The values in the following table, the effective electron mass and minimum direct gap of 13 crystals of four elements, were obtained from WC calculations in GPAW 26.7.0. All structures had been relaxed with r2SCAN before the properties were calculated with a different method.

```
crystal    structure  electron mass (mₑ)  minimum direct gap (eV)
MgZn2SeS2       P3m1               0.155                    1.562
GaB2Sb2As       Imm2               0.298                    1.234
Ba2CaB2O6       R-3m               0.497                    4.200
Ba2ZnB2O6       R-3m               0.455                    3.610
KTeCN           Pbcm               0.832                    2.866
SrMg2AsP        P4mm               0.358                    1.671
Al2CuAgO4      P-6m2               0.716                    1.954
Ga2InAsP2      I-4m2               0.055                    0.663
Ga2CuAgO4      P-6m2               0.416                    1.088
CdPbTeSe        P3m1               0.350                    1.082
CuCNO         P6_3mc               0.717                    1.528
InCu2BTe4        I-4               0.067                    0.633
MgSc4ZnO8      F-43m               0.564                    3.510
```

Crystals with a larger minimum direct gap tend to have a larger effective electron mass as well. Not every pair fits, however. Compared with CuCNO, Ba2ZnB2O6 has the larger minimum direct gap, 3.610 eV against 1.528 eV, and still its effective electron mass of 0.455 mₑ is smaller than the 0.717 mₑ of CuCNO.

Averaged over the 6 crystals that contain oxygen, the effective electron mass comes to 0.561 mₑ. For the remaining crystals the mean is 0.302 mₑ. Of the crystals in the table, KTeCN has the largest effective electron mass, at 0.832 mₑ, while Ga2InAsP2 has the smallest, at 0.055 mₑ.